### Table of band gap and mean nearest-neighbour distance for crystals that contain zinc

For 10 crystals that contain zinc, the band gap and mean nearest-neighbour distance were calculated with revPBE+D3(BJ) using SIESTA 5.4.2. The results are collected in the following table. No calculation is involved in the mean atomic mass, which is fixed by the chemical formula. Band gaps from revPBE+D3(BJ) generally fall short of measured band gaps.

| crystal | band gap (eV) | mean nearest-neighbour distance (Å) | mean atomic mass (u) |
|---|---|---|---|
| CaZn2As2 (P-3m1) | 0.74 | 2.6073 | 64 |
| Cu2ZnSnS4 (I-4) | 0.38 | 2.3141 | 55 |
| ZnAl2S4 (R3m) | 0.30 | 2.2976 | 35 |
| Mg2ZnO3 (P-3m1) | 3.27 | 2.1097 | 27 |
| Mg3ZnO4 (P4/mmm) | 2.87 | 2.1051 | 25 |
| ZnSnN2 (P3m1) | 0.00 | 2.0524 | 53 |
| MgZnO2 (P-6m2) | 1.48 | 2.0199 | 30 |
| ZnGeN2 (Pna2_1) | 1.96 | 1.9141 | 42 |
| ZnSiN2 (R3m) | 0.84 | 1.7783 | 30 |
| ZnSiN2 (P3m1) | 0.93 | 1.7775 | 30 |

Ordering the crystals by band gap shows that the mean atomic mass mostly runs the other way. Those with a larger band gap usually have a lower mean atomic mass. The trend does not hold for all pairs. The band gap of ZnGeN2 is larger than that of ZnSiN2 (R3m) (1.96 eV against 0.84 eV), but its mean atomic mass is higher (42 u against 30 u).